What follows is a table of density of states near the Fermi level and Fermi velocity for 12 crystals of two elements, computed with revPBE in GPAW. Before these runs, all structures were relaxed with PBEsol. Unlike the other columns, the mean atomic mass follows from the formula alone.

| crystal | structure | DOS within 0.2 eV of the Fermi level (states/eV per atom) | mean atomic mass (u) | mean Fermi velocity (×10⁵ m/s) |
|---|---|---|---|---|
| FePd3 | P4/mmm | 0.746 | 93.8 | 4.731 |
| Ru3Si | Fm-3m | 1.283 | 82.8 | 2.429 |
| TiRh | WC type | 1.462 | 75.4 | 2.659 |
| TiRu | WC type | 0.971 | 74.5 | 3.822 |
| Fe3Pd | P-6m2 | 1.229 | 68.5 | 2.140 |
| NaCd | Pmmn | 0.389 | 67.7 | 9.336 |
| Si2Sn | P6/mmm | 0.514 | 58.3 | 12.070 |
| Si2Sn | antifluorite | 0.573 | 58.3 | 11.357 |
| FeCo3 | P4/mmm | 1.029 | 58.2 | 3.234 |
| RbO2 | I4/mmm | 1.890 | 39.2 | 1.034 |
| RbN2 | I4/mmm | 0.664 | 37.8 | 3.296 |
| TiH2 | I4/mmm | 0.370 | 16.6 | 2.551 |

For RbO2 the Fermi velocity is 1.034 ×10⁵ m/s, the lowest in the set, whereas Si2Sn (P6/mmm) reaches 12.070 ×10⁵ m/s, the highest. In general, a higher density of states near the Fermi level goes with a lower Fermi velocity in this table. Against the tendency, FePd3 and TiH2 stand the other way round in Fermi velocity: FePd3 has the higher density of states near the Fermi level (0.746 states/eV per atom vs. 0.370 states/eV per atom), but a Fermi velocity of 4.731 ×10⁵ m/s, which is higher than 2.551 ×10⁵ m/s. For the 3 entries that contain silicon, the mean Fermi velocity comes to 8.619 ×10⁵ m/s. The remaining crystals average 3.645 ×10⁵ m/s.